Crystals of four elements and their elastic constant C11, longitudinal speed of sound and transverse speed of sound

Below you'll find the elastic constant C11, longitudinal speed of sound and transverse speed of sound of 16 crystals of four elements. Everything was calculated in MACE at the MACE-MPA-0 level.

| crystal | structure | C11 (GPa) | longitudinal speed of sound (km/s) | transverse speed of sound (km/s) |
|---|---|---|---|---|
| Ti3Al2MoN2 | P3m1 | 305.2 | 8.008 | 4.67 |
| TiTa2VC4 | P4/mmm | 697.9 | 7.793 | 4.60 |
| Ti2MnZnO6 | R3 | 300.5 | 7.323 | 3.49 |
| Ba2SrHf3O9 | P-3m1 | 288.4 | 6.077 | 3.51 |
| CaTiSeO2 | P3m1 | 132.9 | 5.978 | 3.02 |
| Ba2ZrPbO6 | Fm-3m | 230.0 | 5.597 | 3.09 |
| TiTa2VC2 | P3m1 | 405.7 | 5.517 | 2.72 |
| NiCuPtMo9 | P4mm | 302.2 | 5.478 | 2.31 |
| TiAlCuAg | P4mm | 171.6 | 5.281 | 2.72 |
| Zn3Be2Se4S | R3m | 107.2 | 4.836 | 2.61 |
| AlIn5As2P4 | P3m1 | 102.1 | 4.672 | 2.44 |
| KMg2InS4 | I-42m | 78.1 | 4.303 | 2.08 |
| Ni6Pt2Si3Ge | P3m1 | 255.3 | 4.082 | 1.50 |
| Lu3YZr4Hf8 | P-6m2 | 137.7 | 3.566 | 1.97 |
| BeHg2SeS2 | P3m1 | 61.8 | 3.265 | 1.45 |
| GaIn2Bi2P | I-4m2 | 63.7 | 3.171 | 1.53 |

In most cases, a crystal with a higher longitudinal speed of sound also has a higher transverse speed of sound. One exception is NiCuPtMo9 against Zn3Be2Se4S: NiCuPtMo9 has the higher longitudinal speed of sound (5.478 km/s versus 4.836 km/s), but its transverse speed of sound is lower, 2.31 km/s versus 2.61 km/s. Take the 6 crystals that contain titanium: mean transverse speed of sound 3.54 km/s. The others: mean transverse speed of sound 2.25 km/s.